The following table holds the work function and density of states near the Fermi level of 19 films with (110) faces. The values come from calculations in CP2K with PBE. Structural relaxation was done in advance, with PBEsol.

```
crystal,crystal structure,film,work function (eV),DOS within 0.2 eV of the Fermi level (states/eV per atom)
YCu(110),CsCl type,4.8 Å,3.11,1.154
ZnGaNi2(110),P4/mmm,10.1 Å,4.81,0.566
ZrTiN2(110),P4/mmm,8.8 Å,2.28,0.474
ScRu(110),CsCl type,11.2 Å,4.14,0.788
LiZn(110),CsCl type,8.6 Å,3.28,0.475
TiNbC2(110),P4/mmm,4.4 Å,3.66,0.374
AlIr(110),CsCl type,12.7 Å,5.14,0.277
Hf2TlCd(110),–,"9 Å, Tl at the surface",3.97,0.909
Ni2Mo(110),Immm,8.4 Å,4.97,0.774
InPb4Te5(110),I4/mmm,9.6 Å,4.28,0.213
LiInAgPd(110),F-43m,6.8 Å,4.18,0.538
ZrTaC2(110),P4/mmm,4.6 Å,3.23,0.314
NbS2(110),rutile,8.5 Å,5.22,0.671
ZnRu2Si(110),P4/mmm,8.2 Å,4.78,1.021
MgRh(110),–,"11 Å, Rh at the surface",4.32,0.806
In(110),–,"10 Å, In at the surface",3.68,0.467
Al4Pt(110),I4/m,8.8 Å,4.35,0.391
MoB4(110),Immm,7.6 Å,4.99,0.261
NiRu3(110),Pmmm,4.3 Å,5.20,1.221
```

In the table, the density of states near the Fermi level of NiRu3(110) (1.221 states/eV per atom) is the highest, and that of InPb4Te5(110) (0.213 states/eV per atom) the lowest. Ordering the crystals by work function gives no recognisable order in the density of states near the Fermi level.